The formation energy, mean nearest-neighbour distance and density of crystals that contain beryllium

Below are 12 crystals that contain beryllium with their formation energy, mean nearest-neighbour distance and density. The values come from SevenNet-0 calculations run in SevenNet. A note on the mass column. No calculation is needed for it. It comes from the chemical formula alone.

| crystal | structure | formation energy (eV/atom) | mean atomic mass (u) | mean nearest-neighbour distance (Å) | density (g/cm³) |
|---|---|---|---|---|---|
| BeSiN2 | I-42d | -1.274 | 16.28 | 1.7597 | 3.20 |
| KBe2BO3F2 | R32 | -2.870 | 17.10 | 1.6097 | 2.31 |
| MgBe4Cu | F-43m | -0.027 | 20.65 | 2.3047 | 3.39 |
| BeNi | CsCl type | -0.484 | 33.85 | 2.2554 | 6.36 |
| ZnBeS2 | P3m1 | -0.881 | 34.63 | 2.1816 | 3.31 |
| Be6BiAsP2 | Fmm2 | -0.076 | 39.99 | 2.2162 | 4.41 |
| VBeFe2 | Heusler | -0.298 | 42.91 | 2.3818 | 6.85 |
| BeIn2P2S | P-6m2 | -0.064 | 55.44 | 2.3430 | 3.99 |
| Be2TeSe | P-4m2 | -0.578 | 56.15 | 2.3194 | 4.64 |
| BeCu3Te4 | P-43m | -0.124 | 88.76 | 2.4833 | 5.96 |
| Zn3BeTe4 | P3m1 | -0.444 | 89.44 | 2.5875 | 5.34 |
| BePt2Ge | Heusler | -0.329 | 117.95 | 2.6349 | 13.91 |

A rough rule holds in this set. A higher mean atomic mass tends to come with a larger mean nearest-neighbour distance. Treat it as a tendency only. Not every pair follows the trend. For ZnBeS2 the mean atomic mass is 34.63 u and the mean nearest-neighbour distance is 2.1816 Å. For MgBe4Cu they are 20.65 u and 2.3047 Å. So ZnBeS2 has the higher mean atomic mass, but its mean nearest-neighbour distance is smaller. Start with the extremes. BePt2Ge has the largest mean nearest-neighbour distance in the table, at 2.6349 Å. KBe2BO3F2 has the smallest, at 1.6097 Å.